**Table of minimum optical phonon frequency and Young's modulus for crystals that contain gold**

This table contains 15 crystals that contain gold. Their minimum optical phonon frequency and Young's modulus were computed with MACE-MPA-0 in MACE 0.3.16. The mean atomic mass is not a result of the calculations but follows from the chemical formula.

| crystal | min. optical phonon at Γ (cm⁻¹) | Young's modulus (GPa) | mean atomic mass (u) |
|---|---|---|---|
| Mn6InAuC2 (P4/mmm) | 88 | 196 | 67 |
| Li4CdAu2Sn (R3m) | 39 | 53 | 82 |
| FeNi4Au2 (R-3m) | 40 | 152 | 98 |
| YAlAu (half-Heusler) | 124 | 56 | 104 |
| Ni2AuSn (Amm2) | 39 | 81 | 108 |
| Ni2AuSn (Heusler) | 116 | 81 | 108 |
| Co2AuSn (P4/mmm) | 70 | 122 | 108 |
| In3Ni2Au (Cmmm) | 51 | 100 | 110 |
| CuAuSn2 (Imm2) | 35 | 52 | 124 |
| Au3Pd5Sn8 (Pm) | 37 | 61 | 130 |
| Au4TeSe5 (I4/m) | 26 | 66 | 131 |
| BaAu4P2 (R-3m) | -38 | 32 | 141 |
| AuPdSn6Bi2 (C2) | 29 | 27 | 143 |
| GaAu5P (P4/mmm) | 24 | 21 | 155 |
| GaAuBi2 (P4/mmm) | 12 | 16 | 171 |

- In most cases, the minimum optical phonon frequency is lower where the mean atomic mass is higher.
- The tendency is not followed by Ni2AuSn (Heusler) and Li4CdAu2Sn. Although the mean atomic mass of Ni2AuSn (Heusler) is higher (108 u against 82 u), its minimum optical phonon frequency is higher than that of Li4CdAu2Sn (116 cm⁻¹ against 39 cm⁻¹).
- YAlAu and Mn6InAuC2 constitute a further case that runs counter to the tendency. The mean atomic mass is higher for YAlAu, at 104 u versus 67 u, whereas the minimum optical phonon frequency is higher for YAlAu (124 cm⁻¹) than for Mn6InAuC2 (88 cm⁻¹).
- Values of minimum optical phonon frequency extend from -38 cm⁻¹, calculated for BaAu4P2, up to 124 cm⁻¹, calculated for YAlAu.
- BaAu4P2 and AuPdSn6Bi2 are nearly alike in mean atomic mass (141 u and 143 u) yet differ clearly in minimum optical phonon frequency (-38 cm⁻¹ and 29 cm⁻¹).

In the table, negative phonon frequencies denote imaginary frequencies, which indicate that the structure is not stable in this form.